This log entry collects the band gaps of 11 crystals of four elements, calculated at the HSEsol level in the unnamed code. Structures were relaxed beforehand with PBE. For reference, the mean atomic mass is read off the formula rather than calculated. Whether every crystal listed here can actually be made is not settled by calculations like these, and some are known only on paper.

| crystal | structure | band gap (eV) | mean atomic mass (u) |
|---|---|---|---|
| CsLiZnF4 | P4/mmm | 6.024 | 40.17 |
| Lu4NbAlO10 | Cc | 4.977 | 61.23 |
| ZrHfSi2O8 | Cmmm | 3.178 | 37.82 |
| K4VSbO6 | P3 | 2.834 | 35.42 |
| MgMnRh4O8 | F-43m | 2.710 | 44.21 |
| Al3Ga2CuO8 | P1 | 1.681 | 29.42 |
| GaBPN | P3m1 | 1.250 | 31.38 |
| RbKCu2O3 | R-3m | 0.000 | 42.81 |
| BaRu2PbO6 | Imm2 | 0.000 | 64.27 |
| Zr2HfGeSe8 | Pmm2 | 0.000 | 88.78 |
| CsLiCoF4 | P4/mmm | 0.000 | 39.25 |

Across these crystals, band gap and mean atomic mass do not follow each other in any evident way.